# Computed effective electron mass and band gap of crystals that contain oxygen

The table below lists the effective electron mass and band gap of 9 crystals that contain oxygen, calculated with PBE+D3(BJ) in CP2K 2026.2. Before these calculations, the structures were relaxed with a different method, PBE. Unlike the other columns, the mean atomic mass is taken from the formula rather than from any calculation.

| crystal | structure | mean atomic mass (u) | electron mass (mₑ) | band gap (eV) |
|---|---|---|---|---|
| Li6MgO4 | P6_3mc | 11.81 | 0.573 | 4.2 |
| LaLuAl2O6 | Pmma | 46.38 | 0.698 | 4.2 |
| KNa7B4O10 | P1 | 18.33 | 0.524 | 3.6 |
| Li2Al2SiGe3O12 | P1 | 25.29 | 0.442 | 3.6 |
| Si6GeSnO16 | Fmmm | 25.66 | 0.367 | 3.3 |
| Si2SnCO8 | C2 | 26.24 | 0.676 | 2.9 |
| K2O | P-3 | 31.40 | 0.364 | 1.7 |
| MgCdSn2O6 | R3 | 47.01 | 0.212 | 1.6 |
| Zn3Ga2GeO8 | Cm | 38.30 | 0.183 | 0.9 |

- Crystals with a larger effective electron mass tend to have a larger band gap as well, although the trend is not strict.
- Compare Si2SnCO8 with Li2Al2SiGe3O12. The effective electron mass is 0.676 mₑ for Si2SnCO8 and 0.442 mₑ for Li2Al2SiGe3O12, so it is larger for Si2SnCO8, yet the band gap of Si2SnCO8, 2.9 eV, is smaller than the 3.6 eV of Li2Al2SiGe3O12.
- Of the crystals listed, LaLuAl2O6 has the largest effective electron mass, at 0.698 mₑ, while Zn3Ga2GeO8 has the smallest, at 0.183 mₑ.
- With effective electron masses of 0.367 mₑ and 0.364 mₑ, Si6GeSnO16 and K2O hardly differ in this respect, whereas their band gaps of 3.3 eV and 1.7 eV do.

With PBE+D3(BJ), calculated band gaps tend to be smaller than the measured values.